## Degree of spin polarisation near the Fermi level and net spin moment per atom of crystals that contain silicon

We calculate the degree of spin polarisation near the Fermi level and net spin moment per atom of 9 crystals that contain silicon with LDA, using VASP 6.6.1, and collect the results below. The structures are relaxed with PBE first and then used as they are.

| crystal | degree of spin polarisation (%) | net moment per atom (μB) |
|---|---|---|
| CePtSi2 (Cmcm) | 28.31 | 0.05 |
| Nb2MnSi6 (C222) | 24.86 | 0.08 |
| LaCoSi (P4/nmm) | 21.01 | 0.09 |
| VSiSnC (Pmm2) | 9.46 | 0.20 |
| Mn2FeSiC (P4/mmm) | 49.19 | 0.37 |
| Mn2SiGe (P2_1) | 31.44 | 0.47 |
| CaMnSi (P4/nmm) | 2.46 | 0.59 |
| Fe3Ni3Si2 (Pmmm) | 57.98 | 0.77 |
| Fe3Si (Fm-3m) | 13.26 | 1.15 |

Fe3Ni3Si2 has the highest degree of spin polarisation near the Fermi level in the table, at 57.98 %, and CaMnSi the lowest, at 2.46 %. Across the table, the degree of spin polarisation near the Fermi level and the net spin moment per atom vary without a clear connection. Averaged over the 3 crystals that contain iron, the degree of spin polarisation near the Fermi level is 40.14 %. The other crystals average 19.59 %.